Crystals that contain arsenic: calculated minimum direct gap, elastic constant C44, elastic constant C11 and minimum optical phonon frequency

We calculated the minimum direct gap, elastic constant C44, elastic constant C11 and minimum optical phonon frequency of 9 crystals that contain arsenic with PBEsol in the unnamed code, and the table collects the results.

```json
[
  {"crystal": "Si3As3N", "structure": "P6_3/m", "minimum direct gap (eV)": 1.21, "C44 (GPa)": 35.45, "C11 (GPa)": 110, "min. optical phonon at Γ (cm⁻¹)": 48.4},
  {"crystal": "Al2CuAsSe2", "structure": "I-4m2", "minimum direct gap (eV)": 0.68, "C44 (GPa)": 41.04, "C11 (GPa)": 126, "min. optical phonon at Γ (cm⁻¹)": 60.4},
  {"crystal": "Rb3As5O9", "structure": "P31m", "minimum direct gap (eV)": 3.06, "C44 (GPa)": 0.90, "C11 (GPa)": 29, "min. optical phonon at Γ (cm⁻¹)": -32.5},
  {"crystal": "Cs4CdAsP", "structure": "R3m", "minimum direct gap (eV)": 1.00, "C44 (GPa)": 4.01, "C11 (GPa)": 23, "min. optical phonon at Γ (cm⁻¹)": 28.2},
  {"crystal": "Al6Sb3As2P", "structure": "P3m1", "minimum direct gap (eV)": 0.46, "C44 (GPa)": 29.10, "C11 (GPa)": 113, "min. optical phonon at Γ (cm⁻¹)": 35.4},
  {"crystal": "Al4SbAs2P", "structure": "P3m1", "minimum direct gap (eV)": 0.49, "C44 (GPa)": 28.69, "C11 (GPa)": 122, "min. optical phonon at Γ (cm⁻¹)": 44.6},
  {"crystal": "LiGa3As2Se2", "structure": "P-4m2", "minimum direct gap (eV)": 0.71, "C44 (GPa)": 24.65, "C11 (GPa)": 109, "min. optical phonon at Γ (cm⁻¹)": 53.2},
  {"crystal": "Ga2BSbAs2", "structure": "P3m1", "minimum direct gap (eV)": 0.70, "C44 (GPa)": 44.63, "C11 (GPa)": 154, "min. optical phonon at Γ (cm⁻¹)": 54.0},
  {"crystal": "Mg2AsI", "structure": "P3m1", "minimum direct gap (eV)": 0.76, "C44 (GPa)": 4.81, "C11 (GPa)": 55, "min. optical phonon at Γ (cm⁻¹)": 41.5}
]
```

- Of all entries, Rb3As5O9 has the largest minimum direct gap (3.06 eV) and Al6Sb3As2P has the smallest (0.46 eV).
- A larger minimum direct gap tends to go with a lower elastic constant C11 in this table.
- Ga2BSbAs2 and Al6Sb3As2P go against this tendency: Ga2BSbAs2 has the larger minimum direct gap (0.70 eV against 0.46 eV), yet its elastic constant C11, 154 GPa, is higher than that of Al6Sb3As2P, 113 GPa.
- Another exception is Si3As3N compared with Mg2AsI. Although Si3As3N has the larger minimum direct gap, 1.21 eV against 0.76 eV for Mg2AsI, it has a higher elastic constant C11: 110 GPa against 55 GPa.
- Of the crystals listed, 3 contain aluminium. Their mean minimum direct gap is 0.54 eV, compared with 1.24 eV for the others.

Read the negative entries in the frequency table as imaginary frequencies. They mean the structure is not stable in the form shown.